**Density of states near the Fermi level and Fermi velocity of crystals that contain silver**

We calculated the density of states near the Fermi level and Fermi velocity of 7 crystals that contain silver with revPBE, using FLEUR, and the results are collected in the table. For the structures themselves we relied on a previous relaxation with PBEsol. The column for mean atomic mass is determined by the formula alone, not by the calculations.

| crystal | DOS within 0.2 eV of the Fermi level (states/eV per atom) | mean Fermi velocity (×10⁵ m/s) | mean atomic mass (u) |
|---|---|---|---|
| Co2AgPd (P2/m) | 1.12 | 2.9 | 83.0 |
| TiAgIr2 (P4/mmm) | 0.78 | 3.1 | 135.0 |
| CoAg3 (Cmmm) | 0.71 | 4.5 | 95.6 |
| LaAg (CsCl type) | 1.07 | 4.6 | 123.4 |
| In2NiAg (Heusler) | 0.27 | 10.1 | 99.1 |
| MgGaAgPt (F-43m) | 0.31 | 10.5 | 99.2 |
| InAgAu2 (F-43m) | 0.27 | 13.4 | 154.2 |

On the whole, crystals with a higher density of states near the Fermi level have a lower Fermi velocity, though there are exceptions. LaAg does not fit this tendency: its density of states near the Fermi level is higher than that of TiAgIr2 (1.07 states/eV per atom against 0.78 states/eV per atom), yet its Fermi velocity is higher (4.6 ×10⁵ m/s against 3.1 ×10⁵ m/s).